Listed here are 7 crystals of space group Pm with their band gap, volume per atom and effective hole mass, all calculated with LDA using GPAW.

```json
[
  {"crystal": "Ga2Sb2As3P", "band gap (eV)": 0.606, "volume per atom (Å³)": 25.0, "hole mass (mₑ)": 0.37},
  {"crystal": "Mg3Zn2Cd3Se8", "band gap (eV)": 1.163, "volume per atom (Å³)": 24.9, "hole mass (mₑ)": 0.30},
  {"crystal": "Al3InAs4", "band gap (eV)": 1.168, "volume per atom (Å³)": 23.5, "hole mass (mₑ)": 0.22},
  {"crystal": "Al3InP4", "band gap (eV)": 1.423, "volume per atom (Å³)": 21.1, "hole mass (mₑ)": 0.37},
  {"crystal": "Ta3VO10", "band gap (eV)": 1.080, "volume per atom (Å³)": 12.8, "hole mass (mₑ)": 2.32},
  {"crystal": "RbKH4N2", "band gap (eV)": 2.116, "volume per atom (Å³)": 12.6, "hole mass (mₑ)": 1.42},
  {"crystal": "Al3InN4", "band gap (eV)": 2.281, "volume per atom (Å³)": 11.3, "hole mass (mₑ)": 0.73}
]
```

Crystals with a larger band gap tend to have a smaller volume per atom. Al3InAs4 is an exception: its band gap is larger than that of Ta3VO10 (1.168 eV against 1.080 eV), yet its volume per atom is larger (23.5 Å³ against 12.8 Å³). In the series Al3InN4 2.281 eV, Al3InP4 1.423 eV, Al3InAs4 1.168 eV, the band gap falls at each step down the group. The band gaps from LDA should be read as typically smaller than the measured values. Not all of the crystals considered here are necessarily obtainable in practice, as calculations of this kind cannot show that. Some are purely hypothetical.